The bulk modulus and maximum zone-centre phonon frequency without LO shift of 8 crystals of space group Pm were determined by GFN1-xTB calculations in tblite and are presented below.

| crystal | bulk modulus (GPa) | max. phonon at Γ, no LO shift (cm⁻¹) |
|---|---|---|
| TaSi5C6 | 189 | 788.1 |
| Co2Ni2Si3Ge | 125 | 381.7 |
| Si7GeSn4 | 73 | 495.0 |
| Al8As5P3 | 69 | 417.1 |
| Al6As5P | 68 | 405.8 |
| In6AsP5 | 65 | 340.7 |
| Ga4SbAs2P | 59 | 294.2 |
| AlGa5As5P | 57 | 364.3 |

Among the crystals considered, TaSi5C6 has the highest bulk modulus (189 GPa), while AlGa5As5P has the lowest (57 GPa). With some exceptions, the crystals with a higher maximum zone-centre phonon frequency without LO shift also show a higher bulk modulus. One departure from the trend concerns Al8As5P3 and Co2Ni2Si3Ge: the maximum zone-centre phonon frequency without LO shift of Al8As5P3 is higher (417.1 cm⁻¹ versus 381.7 cm⁻¹), yet its bulk modulus (69 GPa) is lower than that of Co2Ni2Si3Ge (125 GPa). Separating the 3 crystals that contain silicon from the rest gives mean bulk modulus values of 129 GPa and 64 GPa, respectively.